Overview of band gap and formation energy in crystals of three elements

The table lists the band gap and formation energy of 17 crystals of three elements, calculated with r2SCAN+D3(BJ) in GPAW 26.7.0.

| crystal | structure | band gap (eV) | formation energy (eV/atom) |
|---|---|---|---|
| Al3BAs4 | P-43m | 0.9 | -0.34 |
| Ga4In2Se9 | C2/m | 0.0 | -0.57 |
| WMo3S12 | P4 | 1.1 | -0.54 |
| Bi8Se3S | P3m1 | 0.0 | -0.19 |
| Ga3Te2Se | C2/m | 1.3 | -0.50 |
| ReMoS4 | C2/m | 0.0 | -0.77 |
| In3SbTe6 | Pm | 0.0 | -0.32 |
| GaCuI4 | P2/m | 0.0 | -0.56 |
| As2SeS2 | I4_1md | 1.9 | -0.04 |
| NbWSe4 | C2/m | 0.0 | -0.80 |
| Ga8Se5S3 | P3m1 | 1.6 | -0.73 |
| In4Se3S | C2/m | 1.0 | -0.69 |
| B7SbN8 | P-6m2 | 0.0 | 0.26 |
| Ga2SiSe | I-42d | 1.4 | -0.29 |
| Mo4Se7S | R3m | 1.0 | -0.80 |
| TaNb3S8 | R3m | 0.0 | -1.30 |
| Ge3Se2S4 | P-1 | 0.6 | -0.31 |

The highest formation energy in the table belongs to B7SbN8 (0.26 eV/atom), the lowest to TaNb3S8 (-1.30 eV/atom). Sorting by band gap gives no clear order in formation energy.